Here we look at 14 crystals of space group Cm. Their band gaps, as listed below, are results of calculations with HSE06@PBE, performed in GPAW. The crystal structures used here had previously been relaxed with PBE. We should point out that the mean atomic mass is simply obtained from the formula and was not calculated.

| crystal | band gap (eV) | mean atomic mass (u) |
|---|---|---|
| GeSnTe2 | 0.740 | 111.63 |
| Pb4TeS3 | 0.888 | 131.57 |
| AlGa7As8 | 0.975 | 69.65 |
| Al4Sb3P | 1.250 | 63.02 |
| ZnCd3Se4 | 1.426 | 89.81 |
| Al6Sb2As3P | 1.440 | 55.10 |
| Al8SbP7 | 1.466 | 34.65 |
| Zn4TeSeS2 | 1.789 | 66.53 |
| Zn5CdO6 | 2.047 | 44.61 |
| Al2Ga2InAsP4 | 2.213 | 50.70 |
| CsRbAu6S4 | 2.277 | 127.37 |
| MgZn3S4 | 3.364 | 43.59 |
| Al2GaN3 | 4.469 | 27.62 |
| CsLiH4SO5 | 5.730 | 21.33 |

Of the crystals in the table, CsLiH4SO5 has the largest band gap, 5.730 eV, and GeSnTe2 has the smallest, 0.740 eV. The table suggests an inverse connection between band gap and mean atomic mass. Crystals with a larger band gap usually show a lower mean atomic mass. The trend does not hold for CsRbAu6S4 and Al4Sb3P. Although the band gap of CsRbAu6S4 is larger (2.277 eV compared with 1.250 eV), its mean atomic mass of 127.37 u is higher than the 63.02 u of Al4Sb3P. Al2Ga2InAsP4 and Al8SbP7 likewise do not follow the pattern. Of the two, Al2Ga2InAsP4 has the larger band gap (2.213 eV, compared with 1.466 eV for Al8SbP7). Its mean atomic mass, however, is higher, with 50.70 u for Al2Ga2InAsP4 and 34.65 u for Al8SbP7. Averaged over the 3 crystals that contain tellurium, the band gap comes to 1.139 eV, compared with 2.423 eV for the others.